# Calculated substitution energy and distance to the site's neighbours for point defects in crystals that contain gallium

The table below lists the substitution energy and distance to the site's neighbours of 11 point defects in crystals that contain gallium, as calculated with PBE+D3(BJ) in GPAW.

| crystal | crystal structure | defect | substitution energy (eV) | mean distance to neighbours (Å) |
|---|---|---|---|---|
| Ga3InS4 | P3m1 | As-doped, cell of 32 atoms | 2.309 | 2.6303 |
| Ga3InTeSe3 | P3m1 | Sb-doped, cell of 32 atoms | 2.024 | 2.8175 |
| Ga4Se3S | P3m1 | Si-doped, cell of 32 atoms | 1.608 | 2.3921 |
| GaP | zinc blende | Te-doped, cell of 32 atoms | 1.513 | 2.6698 |
| Ga2In2TeSe3 | P3m1 | Si-doped, cell of 32 atoms | 1.476 | 2.4578 |
| GaIn3Se2S2 | P3m1 | Cd-doped, −3% biaxial strain in the (0001) plane, cell of 32 atoms | 1.192 | 2.6280 |
| Ga4Te2SeS | P3m1 | Sn-doped, cell of 32 atoms | 1.062 | 2.7613 |
| Ga2In2SeS3 | P3m1 | Br-doped, cell of 32 atoms | 0.800 | 2.7839 |
| Ga3InTe2Se2 | P3m1 | Hg-doped, cell of 32 atoms | 0.772 | 2.6746 |
| GaIn3Te2Se2 | P3m1 | As-doped, cell of 32 atoms | 0.679 | 2.4789 |
| Ga3InSe3S | P3m1 | Zn-doped, cell of 32 atoms | 0.677 | 2.4832 |

For this set, the distance to the site's neighbours and the substitution energy appear to be unrelated. The substitution energy ranges from 0.677 eV for Zn-doped Ga3InSe3S to 2.309 eV for As-doped Ga3InS4. As-doped Ga3InS4 and Cd-doped GaIn3Se2S2 have nearly the same distance to the site's neighbours (2.6303 Å and 2.6280 Å) but clearly different substitution energies: 2.309 eV and 1.192 eV.

The defects are neutral, and their energies refer to atoms exchanged with the pure elements.